### Calculated elastic constant C33, volume per atom and band gap of crystals of space group I-4m2

Consider the following 10 crystals of space group I-4m2. Their elastic constant C33, volume per atom and band gap were calculated using Quantum ESPRESSO at the PBE level, and the results are given in the table. Unlike the other columns, the mean atomic mass needs no calculation beyond the formula itself. Band gaps calculated with PBE are usually smaller than measured ones.

| crystal | C33 (GPa) | mean atomic mass (u) | volume per atom (Å³) | band gap (eV) |
|---|---|---|---|---|
| TiWO4 | 222 | 49.3 | 11.17 | 0.0 |
| In3As2P | 75 | 87.5 | 28.51 | 0.0 |
| AlIn2As2P | 87 | 72.9 | 26.36 | 0.4 |
| Al2GaSbAs2 | 92 | 65.9 | 25.72 | 0.8 |
| AlGa2As2P | 109 | 57.9 | 22.68 | 1.1 |
| Al3As2P | 110 | 43.6 | 22.62 | 1.5 |
| AlGa2P3 | 125 | 43.2 | 20.85 | 1.7 |
| Sc2AlN3 | 201 | 26.5 | 13.22 | 2.1 |
| LuTaO4 | 194 | 70.0 | 14.20 | 2.7 |
| KAlF4 | 25 | 23.7 | 16.77 | 6.4 |

Looking down the elastic constant C33 column, the values run from 25 GPa for KAlF4 up to 222 GPa for TiWO4. As a general tendency, where the volume per atom is larger, the elastic constant C33 is lower. This does not hold for every pair. Although the volume per atom of Al2GaSbAs2 (25.72 Å³) is larger than that of KAlF4 (16.77 Å³), the elastic constant C33 of Al2GaSbAs2 is higher: 92 GPa against 25 GPa.